Maximum shift of a host atom and defect formation energy of point defects in crystals that contain tin

A table of 11 point defects in crystals that contain tin is given below, with the maximum shift of a host atom and defect formation energy of each. These quantities were computed with PBE, and GPAW was used for the calculations.

| crystal | crystal structure | defect | max. shift of a host atom (Å) | defect formation energy (eV) |
|---|---|---|---|---|
| Hf2SiSnO8 | I-4m2 | Hf vacancy (8-fold site), cell of 23 atoms | 0.4 | 17.2 |
| Ge7Sn | P3m1 | Sn vacancy, +3% biaxial strain in the (0001) plane, cell of 31 atoms | 0.3 | 2.3 |
| SnO2 | P4_2/mnm | O interstitial, +3% biaxial strain in the (001) plane, cell of 25 atoms | 0.7 | 2.3 |
| Si5SnC6 | P3m1 | Si-on-C antisite (site 5 of 6), cell of 36 atoms | 0.3 | 2.3 |
| Mg2SnPb3S6 | P3m1 | S interstitial, cell of 37 atoms | 0.8 | 1.0 |
| Ge5Sn3 | P3m1 | Sn vacancy (next to 3 Ge and 1 Sn), cell of 31 atoms | 2.2 | 0.5 |
| Si5Ge2Sn | R3m | Sn-on-Si antisite (site 1 of 5), cell of 32 atoms | 0.2 | 0.4 |
| Si5Sn3 | P-43m | Li interstitial, cell of 33 atoms | 0.0 | 0.1 |
| Si7Sn | P-4m2 | Sn-on-Si antisite (site 2 of 4), cell of 32 atoms | 0.2 | -0.1 |
| Ge3Sn | P-4m2 | Ge-on-Sn antisite, cell of 32 atoms | 0.1 | -0.1 |
| SiGeSn2 | R3m | Ge-on-Sn antisite (next to 1 Ge and 3 Sn), cell of 28 atoms | 0.1 | -0.2 |

A higher defect formation energy mostly goes with a larger maximum shift of a host atom in this table, but not in every case. An exception to this tendency is formed by the Hf vacancy in Hf2SiSnO8 and the Sn vacancy in Ge5Sn3. The defect formation energy of the Hf vacancy in Hf2SiSnO8 is higher (17.2 eV against 0.5 eV), yet its maximum shift of a host atom (0.4 Å) is smaller than that of the Sn vacancy in Ge5Sn3 (2.2 Å).

The smallest maximum shift of a host atom in this set, 0.0 Å, belongs to the Li interstitial in Si5Sn3, and the largest maximum shift of a host atom, 2.2 Å, belongs to the Sn vacancy in Ge5Sn3. The 6 crystals that contain silicon have a mean maximum shift of a host atom of 0.2 Å. For the others, a mean of 0.8 Å is found. Here the defects carry no charge. Atoms are taken from or given to the pure elements when the energies are calculated.